A comparison of crystals of three elements by effective electron mass and band gap

My calculations with PBEsol in SIESTA 5.4.2 gave the effective electron mass and band gap of the 9 crystals of three elements shown in the table. All structures were taken from an earlier relaxation with r2SCAN. The column with the mean atomic mass only depends on the formula, so it is not a calculated result.

```
crystal	structure	electron mass (mₑ)	band gap (eV)	mean atomic mass (u)
La2Si2O7	P2_1/m	1.05	4.9	41
Sc3GaO6	R3	1.74	4.2	30
LuYO3	Cm	1.04	3.7	62
LaAuO2	P6_3/mmc	0.48	2.6	92
WSeO6	R-3	1.04	1.3	45
Cs4TeSe5	Cm	0.51	0.7	105
Cs4Te3Se3	P1	0.51	0.7	115
Cs4Te5Se	Cm	0.43	0.5	125
In6FeOs	Pmn2_1	0.76	0.3	117
```

The effective electron mass ranges from 0.43 mₑ for Cs4Te5Se to 1.74 mₑ for Sc3GaO6. In general I found that a higher mean atomic mass goes together with a smaller effective electron mass, but not in every case. An example that breaks the pattern is In6FeOs compared with LaAuO2. Its mean atomic mass (117 u) is higher than that of LaAuO2 (92 u), and still its effective electron mass (0.76 mₑ) is larger than the 0.48 mₑ of LaAuO2. Averaged over the 3 crystals that contain tellurium, the effective electron mass is 0.48 mₑ. For the remaining crystals the average is 1.02 mₑ.